The following table collects electron affinity, minimum direct gap and ionisation energy for 11 films with (110) faces. These are calculated values, obtained with PBE using VASP. Before these calculations, the structures had been relaxed with another method, r2SCAN.

| crystal | crystal structure | film | electron affinity (eV) | minimum direct gap (eV) | ionisation energy (eV) |
|---|---|---|---|---|---|
| SiO2(110) | C222_1 | 4.3 Å | 2.723 | 5.630 | 8.35 |
| LiCl(110) | rock salt | 14.3 Å | 1.548 | 5.169 | 6.72 |
| ZrSiO4(110) | I4_1/amd | 9.4 Å | 3.530 | 4.371 | 7.77 |
| TiO2(110) | P4_2/mnm | 6.5 Å | 5.022 | 2.409 | 7.43 |
| SnPbO3(110) | Cmcm | 12.4 Å | 3.619 | 1.787 | 5.39 |
| GeO2(110) | rutile | 15.6 Å | 6.106 | 1.662 | 7.76 |
| AlCuS2(110) | I-42d | 5.6 Å | 4.527 | 1.378 | 5.67 |
| CdGeAs2(110) | I-42d | 4.2 Å | 4.328 | 0.983 | 5.29 |
| YN(110) | rock salt | 10.3 Å | 2.291 | 0.656 | 2.88 |
| InAs(110) | zinc blende | 12.9 Å | 4.270 | 0.567 | 4.84 |
| InN(110) | zinc blende | 14.1 Å | 4.816 | 0.303 | 5.12 |

If we compare the ionisation energy with the minimum direct gap, we see a general tendency for a higher ionisation energy to come with a larger minimum direct gap. We should not read too much into this tendency. For GeO2(110) the ionisation energy is 7.76 eV and for LiCl(110) it is 6.72 eV, so GeO2(110) has the higher ionisation energy. Its minimum direct gap, however, is smaller, at 1.662 eV against 5.169 eV.